The table lists the density of states near the Fermi level and work function of 8 films that contain nickel, calculated with WC in SIESTA. Geometries were taken from a prior relaxation with PBEsol.

```
crystal         crystal structure                     film  DOS within 0.2 eV of the Fermi level (states/eV per atom)  work function (eV)
CoNiPd2(110)                 Pmm2                    4.3 Å                                                        1.2                5.02
Fe2Ni3Cu4(010)                  –  11 Å, Fe at the surface                                                        0.8                4.43
HfNiSi2(100)               Pmn2_1                    7.7 Å                                                        0.4                4.02
ZrNi4As2(001)            P4_2/mnm                    3.7 Å                                                        1.0                4.51
Fe2CoNi(110)               P4/mmm                    6.1 Å                                                        0.9                4.77
TaNiSi(110)          half-Heusler                    9.9 Å                                                        0.4                4.53
Mg3NiO4(10-10)                  –  12 Å, Ni at the surface                                                        0.3                5.51
FeCo2Ni(100)                I-4m2                    3.5 Å                                                        1.3                4.34
```

Within this table, the density of states near the Fermi level does not follow the work function in any clear way. The largest work function in the table belongs to Mg3NiO4(10-10), at 5.51 eV, and the smallest to HfNiSi2(100), at 4.02 eV.